The table below lists the effective electron mass, volume per atom and minimum direct gap of 10 crystals that contain indium. All values were calculated with MS2 in VASP.

| crystal | structure | electron mass (mₑ) | volume per atom (Å³) | minimum direct gap (eV) |
|---|---|---|---|---|
| Sc3AlInN5 | Cm | 0.496 | 11.1 | 1.81 |
| MgGaInO4 | R3m | 0.248 | 11.6 | 2.55 |
| InGaZnO4 | R3m | 0.194 | 11.7 | 1.33 |
| Sc2InN3 | P-3m1 | 0.523 | 11.8 | 2.43 |
| ScInN2 | P4/mmm | 0.108 | 12.1 | 1.03 |
| In2O3 | R-3c | 0.161 | 12.8 | 1.40 |
| K2InBO4 | F-43m | 0.398 | 16.0 | 2.36 |
| GaInP2 | P-4m2 | 0.108 | 22.7 | 1.46 |
| In4SbP3 | P-43m | 0.038 | 27.8 | 0.33 |
| In3I2Br | P-6m2 | 0.392 | 39.1 | 1.05 |

The effective electron mass runs from 0.038 mₑ for In4SbP3 up to 0.523 mₑ for Sc2InN3. Crystals with a larger minimum direct gap mostly have a larger effective electron mass as well. The trend is not followed by MgGaInO4 and Sc3AlInN5. The minimum direct gap of MgGaInO4 is larger (2.55 eV, against 1.81 eV for Sc3AlInN5), while the effective electron mass of MgGaInO4, at 0.248 mₑ, is smaller than the 0.496 mₑ of Sc3AlInN5. GaInP2 and In3I2Br are another exception: GaInP2 has the larger minimum direct gap (1.46 eV against 1.05 eV), yet its effective electron mass is smaller than that of In3I2Br (0.108 mₑ against 0.392 mₑ). If you take only the 3 crystals that contain scandium, their effective electron mass averages 0.376 mₑ, compared with 0.220 mₑ for the rest. The minimum direct gap is almost equal for ScInN2 (1.03 eV) and In3I2Br (1.05 eV). Their effective electron mass, however, differs clearly, with 0.108 mₑ for ScInN2 and 0.392 mₑ for In3I2Br.